# Effective electron mass and band gap computed for crystals of four elements

The table lists effective electron mass and band gap for 10 crystals of four elements, calculated with LDA+U in VASP 6.6.1. The crystal structures were relaxed beforehand with PBEsol. Mean atomic masses are obtained from the formulas, not from the calculations. Synthesizability is outside the scope of these calculations, and some of the crystals exist only on paper.

| crystal | mean atomic mass (u) | electron mass (mₑ) | band gap (eV) |
|---|---|---|---|
| CaCu2SnSe4 (I-42m) | 75 | 0.1 | 0.62 |
| Cs2CuSbF6 (P4/mmm) | 57 | 0.4 | 0.97 |
| BaSn2PbO6 (P4/mmm) | 68 | 0.2 | 1.15 |
| ScInCu2O4 (C2/m) | 44 | 0.5 | 1.41 |
| ZrTiSn2O6 (P4/mmm) | 47 | 0.2 | 1.54 |
| Mn4ZnCdO8 (F222) | 38 | 1.0 | 1.54 |
| ZrCuWO6 (P4_2nm) | 48 | 2.4 | 1.60 |
| In2Pb3O5F2 (I4/mmm) | 81 | 0.5 | 1.84 |
| Ca2ZrTiO6 (P4/mmm) | 32 | 0.6 | 2.61 |
| Sr2HfTiO6 (I4/m) | 50 | 0.8 | 2.98 |

Of all entries, ZrCuWO6 has the largest effective electron mass, 2.4 mₑ, and CaCu2SnSe4 the smallest, 0.1 mₑ. Crystals with a larger effective electron mass mostly have a larger band gap as well.

The tendency does not hold for Mn4ZnCdO8 compared with In2Pb3O5F2. Although the effective electron mass of Mn4ZnCdO8 is larger (1.0 mₑ against 0.5 mₑ), its band gap, 1.54 eV, is smaller than the 1.84 eV of In2Pb3O5F2. ZrCuWO6 and Ca2ZrTiO6 also run counter to the tendency. Of the two, ZrCuWO6 has the larger effective electron mass (2.4 mₑ versus 0.6 mₑ), while its band gap is smaller (1.60 eV versus 2.61 eV). Of the crystals in the table, 3 contain tin. Their mean effective electron mass is 0.2 mₑ, compared with 0.9 mₑ for the others.